For 19 crystals of two elements the densities of states near the Fermi level were computed with LDA, using Elk, and the results are listed below. All structures used here come from an earlier relaxation with r2SCAN. The mean atomic mass in the table is not a calculated result. It follows directly from the formula.

| crystal | mean atomic mass (u) | DOS within 0.2 eV of the Fermi level (states/eV per atom) |
|---|---|---|
| HfO (P-62m) | 97.24 | 0.036 |
| TaN (P-62m) | 97.48 | 0.103 |
| GeS (NiAs type) | 52.34 | 0.141 |
| LaH2 (fluorite) | 46.98 | 0.333 |
| CoSi2 (fluorite) | 38.37 | 0.341 |
| TaAs (P-62m) | 127.94 | 0.453 |
| Ta3W5 (Pmmm) | 182.76 | 0.507 |
| Zr3C2 (P-3m1) | 59.54 | 0.513 |
| VMo3 (Immm) | 84.70 | 0.517 |
| CoTe2 (CdI2 type) | 104.71 | 0.536 |
| WMo (Cmmm) | 139.90 | 0.544 |
| Ta3C2 (P-3m1) | 113.37 | 0.558 |
| ZrH (P4_2/mmc) | 46.12 | 0.562 |
| Ir7W (Fm-3m) | 191.17 | 0.661 |
| Ca3Ga (Fm-3m) | 47.49 | 0.729 |
| Ta2Al3 (I4/mmm) | 88.57 | 0.754 |
| Ta2Ag3 (I4/mmm) | 137.10 | 0.801 |
| Ti3Au (Pm-3n) | 85.14 | 1.006 |
| TiIr (CsCl type) | 120.04 | 1.731 |

Comparing the density of states near the Fermi level with the mean atomic mass across the table, no obvious trend shows up. TiIr has the highest density of states near the Fermi level, at 1.731 states/eV per atom, while HfO has the lowest, at 0.036 states/eV per atom.